The table below lists the minimum direct gap, electron affinity and ionisation energy of 7 films with (11-20) faces, all calculated with PBE in VASP. The crystal structures were relaxed beforehand with PBEsol, not with the method used for these values.

```
crystal          crystal structure             film  minimum direct gap (eV)  electron affinity (eV)  ionisation energy (eV)
Si3Ge(11-20)                  P3m1  5.8 Å, H-capped                     2.50                     3.0                    5.16
ZnTe(11-20)               wurtzite           10.7 Å                     2.00                     3.2                    5.24
SiGe3(11-20)                  P3m1  7.9 Å, H-capped                     1.74                     3.3                    4.70
Mg3P2(11-20)                 P-3m1           10.3 Å                     0.85                     3.5                    4.37
AgHF2(11-20)                  R-3m            9.3 Å                     1.79                     4.0                    5.77
GaAlAs2(11-20)                 R3m           16.1 Å                     1.16                     4.2                    5.10
Al2GaSb3(11-20)               P3m1           10.9 Å                     0.88                     4.2                    4.70
```

Looking down the columns, crystals with a larger minimum direct gap usually show a smaller electron affinity. GaAlAs2(11-20) and Mg3P2(11-20) go against the trend. The minimum direct gap is larger for GaAlAs2(11-20) (1.16 eV versus 0.85 eV), but the electron affinity of GaAlAs2(11-20) (4.2 eV) is larger than that of Mg3P2(11-20) (3.5 eV).